# Calculated volume per atom and net spin moment per atom of crystals that contain cobalt

We calculated the volume per atom and net spin moment per atom of 16 crystals that contain cobalt with PBE+U. The runs were done in VASP. The table shows the results. The calculations do not give the mean atomic mass. The formula does.

```
crystal      structure  volume per atom (Å³)  mean atomic mass (u)  net moment per atom (μB)
Sr3CoIrO6         C2/c                 13.95                 55.46                      0.18
Ba3V2CoO9        P-3m1                 12.92                 47.79                      0.20
CoPbAsO5          C2/m                 15.25                 52.63                      0.00
Nb2FeCoO8           Cm                 11.49                 35.72                      0.08
Ba4Co6WO16       I-4m2                 17.93                 49.73                      0.52
ZnCr2Co2O8        P2_1                 11.26                 31.94                      0.61
Na3Tl3CoO4      P6_3mc                 17.61                 73.19                      0.27
CoSnB2O6           R-3                  9.97                 29.53                      0.30
CoHg4O5           C2/m                 15.76                 94.13                      0.29
SrCo2B2O7           C2                 14.92                 28.26                      0.00
LiCoSi2O6           Cc                 13.20                 21.80                      0.40
SrHfCo2O6         R-3c                 14.69                 48.00                      0.00
MgCo7O8             Cm                 12.16                 35.30                      0.19
CrCoCuF6        P4_2nm                 12.39                 32.05                      0.00
LiCr3Co2O8         R3m                 10.27                 29.20                      0.36
Sr5MnCo2O10         Cm                 14.32                 42.83                      0.61
```

The net spin moment per atom and the mean atomic mass show no clear relation in this table.